## Maximum zone-centre phonon frequency without LO shift and band gap of crystals of space group P2_1/m

We calculated the maximum zone-centre phonon frequency without LO shift and band gap of 9 crystals of space group P2_1/m with PBEsol, using VASP 6.6.1, and collect the values below.

\begin{tabular}{lrr}
\hline
crystal & max. phonon at Γ, no LO shift (cm⁻¹) & band gap (eV) \\
\hline
MgZnCdO3 & 528.5 & 0.968 \\
Si2CN4 & 1196.7 & 1.996 \\
BaTeO3 & 727.8 & 2.477 \\
BaSrI2F2 & 347.5 & 4.010 \\
LiClO3 & 971.4 & 5.049 \\
NaClO3 & 956.9 & 5.082 \\
KClO3 & 935.9 & 5.429 \\
CsClO3 & 928.4 & 5.498 \\
RbClO3 & 932.7 & 5.505 \\
\hline
\end{tabular}

No crystal in the table exceeds the maximum zone-centre phonon frequency without LO shift of Si2CN4, and none falls below that of BaSrI2F2. In these data, the band gap does not follow the maximum zone-centre phonon frequency without LO shift in any clear way. Each step in LiClO3 971.4 cm⁻¹, NaClO3 956.9 cm⁻¹, KClO3 935.9 cm⁻¹, RbClO3 932.7 cm⁻¹, CsClO3 928.4 cm⁻¹ takes one element one period further down its group, and each step lowers the maximum zone-centre phonon frequency without LO shift. Among the 5 crystals that contain chlorine, the maximum zone-centre phonon frequency without LO shift averages 945.1 cm⁻¹. Outside this group the average is 700.1 cm⁻¹.